On the density, shear modulus and minimum optical phonon frequency of crystals of two elements

Calculations with SevenNet-0 in SevenNet yield the density, shear modulus and minimum optical phonon frequency for 17 crystals of two elements. These values make up the table.

```
crystal	structure	density (g/cm³)	shear modulus (GPa)	min. optical phonon at Γ (cm⁻¹)
CoB4	Pnnm	4.6	74	92.5
Co2Ni	CdI2 type	9.0	69	113.2
Ni3Ir	Pmm2	12.9	70	93.5
Nb3Co8	C2/m	9.2	47	70.0
Hf6C5	C2/m	12.4	112	119.7
Si5Sn3	R3m	4.0	19	39.6
TiTa7	P2/m	15.0	10	36.6
Co3Cu5	P2/m	8.9	46	71.5
Nb2S5	I4/mmm	2.4	20	-93.3
GaAs	wurtzite	5.0	27	65.3
Co5Cu3	Fmm2	8.9	49	102.6
Si3Sn	R3m	3.6	26	93.2
Hf2Co	I4/mcm	12.9	10	51.3
Co2P	antifluorite	7.1	56	212.4
Ge15C	Amm2	5.3	17	46.3
MnFe5	C2/m	8.2	56	80.7
V2C	Fd-3m	5.8	74	160.7
```

CoB4 and Si3Sn have nearly the same minimum optical phonon frequency, 92.5 cm⁻¹ and 93.2 cm⁻¹. Their shear moduli differ clearly, at 74 GPa and 26 GPa. The minimum optical phonon frequency and the shear modulus mostly rise together in this table. Co2P and CoB4 form an exception. The minimum optical phonon frequency of Co2P (212.4 cm⁻¹) is higher than that of CoB4 (92.5 cm⁻¹). Even so, the shear modulus of Co2P (56 GPa) is lower than that of CoB4 (74 GPa). Of the crystals in the table, 3 contain carbon. Their shear modulus averages 68 GPa, against 41 GPa for the others. The table lists imaginary phonon frequencies as negative numbers. Where such a number appears, the structure is not stable in the form considered.